We calculated the volume per atom and density for 9 crystals of space group C2/m and collected the results in the table below. The method was LDA, and the program was Quantum ESPRESSO. The mean atomic mass depended only on the formula, so it was not part of the calculated results.

| crystal | volume per atom (Å³) | density (g/cm³) | mean atomic mass (u) |
|---|---|---|---|
| Nb2W3Mo2 | 15.71 | 14.033 | 132.75 |
| CsSc3Au2Te6 | 28.68 | 6.886 | 118.94 |
| WMoSi2Ge2 | 13.83 | 9.633 | 80.20 |
| Co4Ru3 | 11.22 | 11.399 | 76.99 |
| WMoSi4 | 13.10 | 8.286 | 65.36 |
| Mo6C5 | 10.85 | 8.841 | 57.80 |
| YScInN3 | 12.42 | 6.479 | 48.45 |
| Al2GaCu3O6 | 9.93 | 5.720 | 34.19 |
| ZrTi3O8 | 10.66 | 4.711 | 30.23 |

As a rule, a larger volume per atom went along with a higher mean atomic mass in this table. The rule was a tendency, and it had exceptions. Not all crystals followed this. Compared with Nb2W3Mo2, CsSc3Au2Te6 had a larger volume per atom, 28.68 Å³ against 15.71 Å³, and still a lower mean atomic mass, 118.94 u against 132.75 u. The largest volume per atom in the table belonged to CsSc3Au2Te6, with 28.68 Å³, and the smallest to Al2GaCu3O6, with 9.93 Å³.